### Computed densities of states near the Fermi level of crystals that contain gold

For 18 crystals that contain gold, the densities of states near the Fermi level given here were computed with WC, using FLEUR MaX-R8.1. Structural relaxation was done separately, with PBEsol, prior to the calculations reported here. Unlike the other columns, the mean atomic mass comes from the formula alone and not from the calculations.

```
crystal       structure  mean atomic mass (u)  DOS within 0.2 eV of the Fermi level (states/eV per atom)
Au2Bi          P6_3/mmc                200.97                                                      0.369
LaAu               Cmcm                167.94                                                      0.727
AuSn               Pnma                157.84                                                      0.420
CuAuBi           P4/nmm                156.50                                                      0.366
AgAu2Sn           F-43m                155.13                                                      0.266
CuAgAuBi           P3m1                144.34                                                      0.412
Ag3Au3Sn2          Pmm2                143.99                                                      0.309
AgAuSn           I4/mmm                141.18                                                      0.348
NaAu2       cubic Laves                138.98                                                      0.234
InCuAu2Sn2         Immm                134.95                                                      0.373
Au5Br4F          I4/mmm                132.35                                                      0.349
AuPd3        Cu3Au type                129.06                                                      1.257
InCu2Au2           P3m1                127.17                                                      0.292
CuAuSn2            Pnnm                124.48                                                      0.325
Ti4Au3Ir         P4/mmm                121.82                                                      1.417
Ag5AuSn2             Pm                121.72                                                      0.264
TiAlAu2         Heusler                117.20                                                      0.581
InCu2AuSn2         I4mm                112.72                                                      0.382
```

Of the crystals in the table, Ti4Au3Ir has the highest density of states near the Fermi level, at 1.417 states/eV per atom, and NaAu2 has the lowest, at 0.234 states/eV per atom. The density of states near the Fermi level and the mean atomic mass show no clear relation in this table.

Whether every one of these crystals can be synthesised is not something these calculations reveal, and some are known only as hypothetical structures.